# Results for sheets that contain sulfur: mean nearest-neighbour distance, effective electron mass and effective hole mass

Here we collect mean nearest-neighbour distance, effective electron mass and effective hole mass of 7 sheets that contain sulfur, each value calculated with GFN1-xTB using tblite.

| crystal | mean nearest-neighbour distance (Å) | electron mass (mₑ) | hole mass (mₑ) |
|---|---|---|---|
| W3TeS5 | 2.45 | 0.897 | 0.90 |
| Mo4TeSeS6 | 2.48 | 0.595 | 2.98 |
| Mo3TeS5 | 2.48 | 0.589 | 1.53 |
| Mo3Se2S4 | 2.48 | 0.555 | 1.36 |
| WMo3Se2S6 | 2.45 | 0.535 | 1.35 |
| MoS2 | 2.46 | 0.526 | 1.14 |
| W3SeS5 | 2.43 | 0.409 | 0.70 |

For the effective hole mass, Mo4TeSeS6 leads the table with 2.98 mₑ, and W3SeS5 comes last with 0.70 mₑ. The effective hole mass and the mean nearest-neighbour distance tend to rise together here: a larger effective hole mass usually comes with a larger mean nearest-neighbour distance. Not every pair follows the pattern. For WMo3Se2S6 and MoS2, the effective hole masses are 1.35 mₑ and 1.14 mₑ, so WMo3Se2S6 has the larger effective hole mass, yet the mean nearest-neighbour distances are 2.45 Å and 2.46 Å, and the mean nearest-neighbour distance of WMo3Se2S6 is the smaller one. Averaged over the 3 crystals that contain tungsten, the effective hole mass is 0.98 mₑ, against 1.75 mₑ for the rest.